Results for crystals that contain lithium: net spin moment per atom, formation energy and volume per atom

This table collects our PBE+U results for the net spin moment per atom, formation energy and volume per atom of 8 crystals that contain lithium. We run all calculations in VASP.

```
crystal,structure,net moment per atom (μB),formation energy (eV/atom),volume per atom (Å³)
LiLa4CoO8,Cmmm,0.000,-3.25,13.18
LiVPbF6,P-31c,0.222,-3.07,14.61
LiV2AgO6,C2/c,0.000,-2.10,14.73
Li4CoTeO6,C2,0.250,-2.00,9.62
LiCoRe2O8,C2/c,0.167,-1.97,11.61
Li14Co2O9,P-3,0.240,-1.97,9.28
Li2MnNi2O6,C2,0.455,-1.61,9.63
Li3Mn2AuO4,Fddd,0.000,-1.59,12.32
```

The volume per atom tends to fall as the net spin moment per atom rises: where the net spin moment per atom is larger, the volume per atom is mostly smaller. The tendency does not hold for LiVPbF6 and Li3Mn2AuO4. Although LiVPbF6 has the larger net spin moment per atom of the two, 0.222 μB against 0.000 μB, its volume per atom of 14.61 Å³ is larger than the 12.32 Å³ of Li3Mn2AuO4.